Table of lattice parameter c and density of states near the Fermi level for crystals of space group Pm that contain silicon

This page collects calculated lattice parameter c and density of states near the Fermi level for 8 crystals of space group Pm that contain silicon. The calculations were carried out in VASP at the optB86b-vdW level.

```
crystal       c (Å)  DOS within 0.2 eV of the Fermi level (states/eV per atom)
Zr3HfSi2Ge2  7.0139                                                      0.227
Pd3IrSi4     6.1055                                                      0.236
Pt3IrSi4     5.9996                                                      0.241
Ni3IrSi4     5.8059                                                      0.272
CoPd3Si3Ge   6.0944                                                      0.292
HfTi3Si2Ge2  6.7008                                                      0.293
Co2Ni2Si3Ge  5.8444                                                      0.377
HfTa3Si2Ge2  6.5395                                                      0.572
```

When the density of states near the Fermi level and the lattice parameter c are compared across the table, no consistent relation is found. Whether every one of these crystals can actually be made is not shown by such calculations, and some are known only on paper.